### Computed distance to the site's neighbours and density of states near the Fermi level for selected point defects in crystals that contain silicon

We calculated the distance to the site's neighbours and density of states near the Fermi level for 11 point defects in crystals that contain silicon with WC in GPAW. The results are given in the table.

| crystal | crystal structure | defect | mean distance to neighbours (Å) | DOS within 0.4 eV of the Fermi level (states/eV per atom) |
|---|---|---|---|---|
| NbSiC2 | P3m1 | 25% N | 2.024 | 0.389 |
| MoSiC2 | P3m1 | 25% Nb | 2.099 | 0.305 |
| Co2NiSi6 | P-3m1 | 16.7% As | 2.376 | 0.288 |
| Si3Ge3SnC | Pm | 16.7% As | 2.505 | 0.183 |
| RuSi | CsCl type | 12.5% Pd | 2.566 | 0.363 |
| PtSi | Pnma | 25% Al | 2.626 | 0.211 |
| V3Si | Pm-3n | 16.7% Cr | 2.688 | 1.145 |
| TiNiSi2 | P4/mmm | 25% Pd | 2.697 | 0.501 |
| ZrCuSiAs | P4/nmm | 25% Ga | 2.723 | 0.215 |
| BaSi2 | CdI2 type | 16.7% Ta | 2.736 | 0.477 |
| TiTaSi2Ge2 | C2 | 25% In | 2.838 | 0.303 |

Reading down the column, we found the highest density of states near the Fermi level for V3Si with 16.7% Cr (1.145 states/eV per atom) and the lowest density of states near the Fermi level for Si3Ge3SnC with 16.7% As (0.183 states/eV per atom). In this table, the density of states near the Fermi level and the distance to the site's neighbours showed no clear relation to each other. A useful comparison was that of MoSiC2 with 25% Nb with TiTaSi2Ge2 with 25% In. Their densities of states near the Fermi level of 0.305 states/eV per atom and 0.303 states/eV per atom were almost equal, while their distances to the site's neighbours of 2.099 Å and 2.838 Å were not.